This table covers 7 crystals of space group P4/mmm that contain nitrogen. Its columns give the mean nearest-neighbour distance, lattice parameter c and formation energy, computed with PW91 using GPAW 26.7.0. The mean atomic mass is given by the composition. The calculations do not produce it.

| crystal | mean atomic mass (u) | mean nearest-neighbour distance (Å) | c (Å) | formation energy (eV/atom) |
|---|---|---|---|---|
| YScN2 | 40.47 | 2.3546 | 4.71 | -1.7864 |
| ScInN2 | 46.95 | 2.2942 | 4.64 | -0.7583 |
| YAlN2 | 35.98 | 2.2898 | 4.58 | -1.0581 |
| InAlN2 | 42.45 | 2.2220 | 4.44 | -0.1865 |
| ScGaN2 | 35.67 | 2.2022 | 4.44 | -0.9142 |
| ScAlN2 | 24.99 | 2.1608 | 4.34 | -1.4309 |
| GaAlN2 | 31.18 | 2.0939 | 4.19 | -0.5888 |

Now compare the lattice parameter c with the mean nearest-neighbour distance. Crystals whose lattice parameter c is larger mostly have a larger mean nearest-neighbour distance too. This is a tendency, not a strict rule. Go down a group with one element: ScAlN2 2.1608 Å, ScGaN2 2.2022 Å, ScInN2 2.2942 Å. The mean nearest-neighbour distance climbs steadily along the way.